Values of density and volume per atom for crystals of space group Pm-3m

We calculated density and volume per atom for 9 crystals of space group Pm-3m. The method was PBE and the program was VASP 6.6.1. The results are collected in the table below. One column needs no calculation at all. The mean atomic mass comes straight from the chemical formula.

```
crystal    density (g/cm³)  volume per atom (Å³)  mean atomic mass (u)
CaB6                  2.44                  10.2                 14.99
Be3PdP3               3.51                  15.3                 32.34
Mg3Al3Pd2             3.75                  20.3                 45.84
Sn3Se2                5.05                  33.8                102.81
HfMo3Si3              6.71                  19.5                 78.66
WSe4                  7.03                  23.6                 99.94
NdRh3B               10.02                  15.4                 92.76
Cu2Au3               11.24                  21.2                143.60
Ta3N3O               12.49                  11.4                 85.84
```

For the volume per atom, the two ends of the range are Sn3Se2 and CaB6. Sn3Se2 sits at the top with 33.8 Å³, and CaB6 sits at the bottom with 10.2 Å³. For most crystals here, the volume per atom and the mean atomic mass change in the same direction. A larger volume per atom usually comes with a higher mean atomic mass. Not every pair fits. Compare Mg3Al3Pd2 (volume per atom 20.3 Å³, mean atomic mass 45.84 u) with NdRh3B (volume per atom 15.4 Å³, mean atomic mass 92.76 u). The volume per atom is larger for Mg3Al3Pd2, and yet the mean atomic mass is lower. Be3PdP3 has a volume per atom of 15.3 Å³ and NdRh3B one of 15.4 Å³, so the two are nearly equal in this respect. Their mean atomic mass tells a different story: 32.34 u for Be3PdP3, 92.76 u for NdRh3B.